For 10 niobium-doped crystals, the distance to the site's neighbours and gap between filled and empty levels were calculated with HSE06 in the unnamed plane-wave code. The results follow.

\begin{tabular}{lrrrr}
\hline
crystal & crystal structure & defect & mean distance to neighbours (Å) & gap between filled and empty levels (eV) \\
\hline
Cu2ZnSnSe4 & I-42m & Nb-doped, cell of 40 atoms & 2.4808 & 0.757 \\
Si2N2O & Cmc2\_1 & Nb-doped, cell of 40 atoms & 1.9531 & 2.124 \\
Zr2Te3Se & – & Nb-doped, sheet, cell of 36 atoms & 2.8233 & 0.000 \\
InP & wurtzite & Nb-doped, cell of 36 atoms & 2.4870 & 0.982 \\
CaTa4O11 & P6\_322 & Nb-doped, cell of 32 atoms & 1.9823 & 4.933 \\
SiN2 & Pa-3 & Nb-doped, cell of 48 atoms & 2.0703 & 1.830 \\
SiO2 & P3\_221 & Nb-doped, cell of 27 atoms & 1.9041 & 2.812 \\
ZnS & P6\_3mc & Nb-doped, cell of 32 atoms & 2.4528 & 0.062 \\
Cu2ZnSnS4 & I-42m & Nb-doped, cell of 32 atoms & 2.3560 & 0.834 \\
CdGeP2 & I-42d & Nb-doped, cell of 32 atoms & 2.4077 & 0.838 \\
\hline
\end{tabular}

Where the distance to the site's neighbours is larger, the gap between filled and empty levels is mostly smaller. Nb-doped InP and Nb-doped ZnS depart from this. Nb-doped InP has the larger distance to the site's neighbours (2.4870 Å against 2.4528 Å), yet its gap between filled and empty levels is larger (0.982 eV against 0.062 eV).